### Computed effective hole mass and effective electron mass for crystals that contain phosphorus

The table below lists the effective hole mass and effective electron mass of 7 crystals that contain phosphorus, calculated with GLLB-SC in GPAW 26.7.0. All calculations start from structures relaxed beforehand with HSE06.

| crystal | structure | hole mass (mₑ) | electron mass (mₑ) |
|---|---|---|---|
| Cd2SiGeP4 | I-4 | 0.3 | 0.3 |
| CdP2 | Pna2_1 | 0.6 | 0.5 |
| Al3InP4 | Amm2 | 0.4 | 0.3 |
| CdSiP2 | I-42d | 0.3 | 0.4 |
| ZnSiP2 | P-4m2 | 0.3 | 0.4 |
| Zn3SiGe2P6 | C2 | 0.2 | 0.2 |
| InP | zinc blende | 0.2 | 0.1 |

The largest effective electron mass in the table belongs to CdP2 (0.5 mₑ), the smallest to InP (0.1 mₑ). Crystals with a larger effective electron mass tend to have a larger effective hole mass as well. CdSiP2 and Al3InP4 run against this tendency. CdSiP2 has the larger effective electron mass of the two (0.4 mₑ and 0.3 mₑ), while its effective hole mass is smaller (0.3 mₑ and 0.4 mₑ).